A table of distance to the site's neighbours, change in volume per atom and substitution energy for cadmium-doped crystals that contain thallium

Let me start with what is in the table: 6 cadmium-doped crystals that contain thallium and their distance to the site's neighbours, change in volume per atom and substitution energy, each value from a VASP calculation with r2SCAN.

<table>
<tr><th>crystal</th><th>crystal structure</th><th>defect</th><th>mean distance to neighbours (Å)</th><th>change in volume (%)</th><th>substitution energy (eV)</th></tr>
<tr><td>TlS</td><td>I4/mcm</td><td>Cd-doped, cell of 32 atoms</td><td>2.590</td><td>-2.7</td><td>-0.230</td></tr>
<tr><td>TlBiSeS</td><td>R3m</td><td>Cd-doped, cell of 28 atoms</td><td>2.887</td><td>-1.4</td><td>0.939</td></tr>
<tr><td>GaTlTe2</td><td>I4/mcm</td><td>Cd-doped, cell of 32 atoms</td><td>2.849</td><td>-0.8</td><td>0.715</td></tr>
<tr><td>LaTl3</td><td>Cu3Au type</td><td>Cd-doped, cell of 32 atoms</td><td>3.406</td><td>-0.4</td><td>0.210</td></tr>
<tr><td>Li5Tl2</td><td>R-3m</td><td>Cd-doped, cell of 28 atoms</td><td>3.074</td><td>-0.2</td><td>0.270</td></tr>
<tr><td>TlCu2Te2</td><td>I4/mmm</td><td>Cd-doped, cell of 25 atoms</td><td>2.895</td><td>3.2</td><td>-0.210</td></tr>
</table>

On the whole, change in volume per atom and distance to the site's neighbours go up together, in the sense that crystals whose change in volume per atom is larger mostly have a larger distance to the site's neighbours. Take Cd-doped TlCu2Te2 and Cd-doped LaTl3, though. The change in volume per atom of Cd-doped TlCu2Te2 is larger, 3.2 % to -0.4 %, but its distance to the site's neighbours, at 2.895 Å, is smaller than the 3.406 Å of Cd-doped LaTl3.